**A look at Drude plasma energy and mean nearest-neighbour distance in crystals that contain titanium**

The table below gathers 10 crystals that contain titanium and gives their Drude plasma energy and mean nearest-neighbour distance, all calculated with PBE in VASP.

| crystal | structure | Drude plasma energy (eV) | mean nearest-neighbour distance (Å) |
|---|---|---|---|
| TiAl2Co | P4/mmm | 4.353 | 2.560 |
| TiCu | P3m1 | 3.261 | 2.687 |
| TiH2 | I4/mmm | 3.070 | 1.915 |
| TiPt | Pmma | 4.855 | 2.755 |
| ZrTiC2 | R-3m | 3.389 | 2.244 |
| TiCo | R-3m | 3.191 | 2.487 |
| Ti2AlCo | P4/mmm | 3.499 | 2.634 |
| TiNiRuSi2 | I-4m2 | 4.166 | 2.419 |
| Hf2TiC3 | P-3m1 | 3.555 | 2.264 |
| TiPt3 | Cu3Au type | 2.405 | 2.791 |

No consistent relation between the Drude plasma energy and the mean nearest-neighbour distance emerges from these values. The Drude plasma energy spans a range from 2.405 eV for TiPt3 up to 4.855 eV for TiPt.